## Calculated gap between filled and empty levels and defect formation energy of point defects in crystals that contain oxygen

This table gives gap between filled and empty levels and defect formation energy for 9 point defects in crystals that contain oxygen. None of these values are measured. They come from PBE calculations carried out in VASP.

```
crystal,crystal structure,defect,gap between filled and empty levels (eV),defect formation energy (eV)
Mg4SiGeO8,P3m1,"O interstitial, cell of 29 atoms",3.056,1.8
AlGa2InO6,Cm,"Al-on-Ga antisite (4-fold site), cell of 30 atoms",1.702,-2.6
CaMn2O4,C2/c,"Mn-on-Ca antisite, cell of 28 atoms",1.130,4.3
Ta2O5,Pbam,"O vacancy (site 3 of 3), cell of 27 atoms",1.081,6.2
ZrTi2Pb3O9,P4mm,"O vacancy (site 4 of 6), cell of 29 atoms",0.097,5.1
Ag5HgSbO6,P-31c,"Sb-on-Ag antisite (3-fold site), cell of 26 atoms",0.015,-0.3
Mg5ZnO6,P2/m,"Mg vacancy (site 2 of 3), cell of 23 atoms",0.000,8.1
Mg3ZnO4,P-42m,"Mg vacancy (site 2 of 2), −1% biaxial strain in the (001) plane, cell of 31 atoms",0.000,8.3
CaWO4,I4_1/a,"Ca vacancy, cell of 23 atoms",0.000,10.7
```

Of all the crystals listed, the Ca vacancy in CaWO4 has the highest defect formation energy, at 10.7 eV. The lowest value belongs to the Al-on-Ga antisite in AlGa2InO6, at -2.6 eV. The defect formation energy and the gap between filled and empty levels tend to move in opposite directions here: a higher defect formation energy usually comes with a smaller gap between filled and empty levels. The Mn-on-Ca antisite in CaMn2O4 and the Sb-on-Ag antisite in Ag5HgSbO6 go against this trend. The Mn-on-Ca antisite in CaMn2O4 has the higher defect formation energy of the two (4.3 eV against -0.3 eV), yet its gap between filled and empty levels (1.130 eV) is larger than that of the Sb-on-Ag antisite in Ag5HgSbO6 (0.015 eV). The defect energies given here are for neutral defects, with atoms exchanged with the pure elements.